The table lists the effective electron mass, effective hole mass and minimum direct gap of 14 crystals of space group Pm that contain tellurium, calculated with r2SCAN in GPAW 26.7.0.

| crystal | electron mass (mₑ) | hole mass (mₑ) | minimum direct gap (eV) |
|---|---|---|---|
| Be7HgTe8 | 0.3 | 0.345 | 1.7 |
| Cd6TeSe3S2 | 0.1 | 0.302 | 0.8 |
| Zn5HgTe6 | 0.1 | 0.224 | 1.2 |
| ZnCd4HgTe6 | 0.1 | 0.180 | 0.9 |
| ZnCd3Te4 | 0.1 | 0.269 | 1.2 |
| MgZnCd2Te4 | 0.1 | 0.279 | 1.5 |
| Mg7HgTe8 | 0.2 | 0.452 | 1.8 |
| Zn2TeSe | 0.1 | 0.255 | 1.5 |
| Mg2BeCd2HgTe6 | 0.1 | 0.294 | 1.6 |
| Mg3Zn2Cd3Te8 | 0.1 | 0.351 | 1.6 |
| Mg3Zn5Te8 | 0.2 | 0.371 | 2.1 |
| Zn7HgTe7Se | 0.1 | 0.274 | 1.0 |
| Zn7HgTe8 | 0.1 | 0.242 | 1.3 |
| Mg3Zn2CdTe6 | 0.1 | 0.337 | 1.8 |

For most crystals in the table, a larger minimum direct gap is accompanied by a larger effective hole mass. One deviation is found for Zn2TeSe and Cd6TeSe3S2. The minimum direct gap is 1.5 eV for Zn2TeSe and 0.8 eV for Cd6TeSe3S2, while the effective hole mass is 0.255 mₑ and 0.302 mₑ, so the effective hole mass of Zn2TeSe is smaller despite its larger minimum direct gap. The largest minimum direct gap in the table is found for Mg3Zn5Te8 (2.1 eV), the smallest for Cd6TeSe3S2 (0.8 eV).